Calculated net spin moment per atom and density of states near the Fermi level for crystals of space group P2/m that contain nickel

Calculated values of net spin moment per atom and density of states near the Fermi level for 9 crystals of space group P2/m that contain nickel follow. All runs used LDA in FLEUR. All calculations use structures relaxed earlier with PBEsol.

| crystal | net moment per atom (μB) | DOS within 0.2 eV of the Fermi level (states/eV per atom) |
|---|---|---|
| Ni5Pd3 | 0.5 | 1.7 |
| CoNi2Cu | 0.6 | 1.4 |
| CoNi2Pd | 0.8 | 1.4 |
| MnCoNi2 | 1.0 | 1.6 |
| FeNiPd2 | 1.1 | 1.0 |
| MnFeNi3Pd3 | 1.2 | 0.8 |
| MnFe2Ni3 | 1.3 | 1.2 |
| Co5Ni | 1.4 | 1.1 |
| Fe2CoNi | 1.8 | 1.2 |

The highest density of states near the Fermi level belongs to Ni5Pd3, the lowest to MnFeNi3Pd3. Where the density of states near the Fermi level is higher, the net spin moment per atom is mostly smaller. One exception: Fe2CoNi has a higher density of states near the Fermi level than MnFeNi3Pd3 (1.2 states/eV per atom against 0.8 states/eV per atom), while its net spin moment per atom is larger (1.8 μB against 1.2 μB).